# Table of mean nearest-neighbour distance, work function and density of states near the Fermi level for films that contain boron

The mean nearest-neighbour distance, work function and density of states near the Fermi level given below were computed for 7 films that contain boron at the r2SCAN level, with GPAW used for all runs.

```
crystal,crystal structure,film,mean nearest-neighbour distance (Å),work function (eV),DOS within 0.2 eV of the Fermi level (states/eV per atom)
MoB(001),Cmcm,7.7 Å,2.04,4.21,0.63
AlMoB(001),Cmcm,6.2 Å,2.16,4.42,0.66
MoB2(11-20),P6/mmm,4.5 Å,1.94,5.23,0.57
RuB2(100),Pmmn,5.7 Å,1.85,5.07,0.33
Ti2Al3B10(10-11),–,"10 Å, Ti at the surface",1.90,4.21,0.35
BaIr2B2(101),I4/mmm,11.1 Å,2.26,4.25,0.44
AlB2(11-20),P6/mmm,9.0 Å,1.91,4.86,0.20
```

Of all entries, BaIr2B2(101) has the largest mean nearest-neighbour distance, at 2.26 Å, while RuB2(100) has the smallest mean nearest-neighbour distance, at 1.85 Å. A higher density of states near the Fermi level mostly goes together with a larger mean nearest-neighbour distance in this table. Exceptions exist, such as MoB(001) compared with BaIr2B2(101). The density of states near the Fermi level of MoB(001) (0.63 states/eV per atom) is higher than that of BaIr2B2(101) (0.44 states/eV per atom), but its mean nearest-neighbour distance (2.04 Å) is smaller than 2.26 Å.